# Crystals that contain gallium, with calculated density and mean nearest-neighbour distance

The following 12 crystals that contain gallium were calculated with PET-OMat-S+D3(BJ) in UPET, and the table reports their density and mean nearest-neighbour distance. Of the quantities listed, the mean atomic mass is the one determined by the formula and not by the calculations.

| crystal | structure | density (g/cm³) | mean nearest-neighbour distance (Å) | mean atomic mass (u) |
|---|---|---|---|---|
| GaIn3SbAs3 | Pmm2 | 5.51 | 2.618 | 95.09 |
| Al4GaAs5 | Imm2 | 4.02 | 2.455 | 55.23 |
| Ga8Te2SeS5 | P3m1 | 4.59 | 2.430 | 65.77 |
| Ga2SeS | P3m1 | 4.53 | 2.411 | 62.62 |
| Ga3As2P | P6_3mc | 4.91 | 2.409 | 65.00 |
| GaAgSeS | I2_12_12_1 | 5.24 | 2.388 | 72.16 |
| Ga2AsP | Cm | 4.74 | 2.383 | 61.34 |
| Al2Ga3P5 | R3m | 3.44 | 2.357 | 41.80 |
| AlGa2P3 | Cc | 3.55 | 2.357 | 43.23 |
| Sc4GaInN6 | C2/m | 5.53 | 2.210 | 37.37 |
| Na2GaNiF7 | Imma | 3.70 | 2.005 | 27.94 |
| GaInN2 | Pmn2_1 | 6.54 | 1.999 | 53.14 |

There is a general tendency for the mean nearest-neighbour distance to increase along with the mean atomic mass, with some departures from it. GaAgSeS and Al4GaAs5 run counter to this tendency. GaAgSeS has the higher mean atomic mass of the two, 72.16 u against 55.23 u, but a smaller mean nearest-neighbour distance, 2.388 Å against 2.455 Å. Likewise, GaInN2 has a higher mean atomic mass than Al2Ga3P5 (53.14 u and 41.80 u, respectively), but a smaller mean nearest-neighbour distance (1.999 Å and 2.357 Å).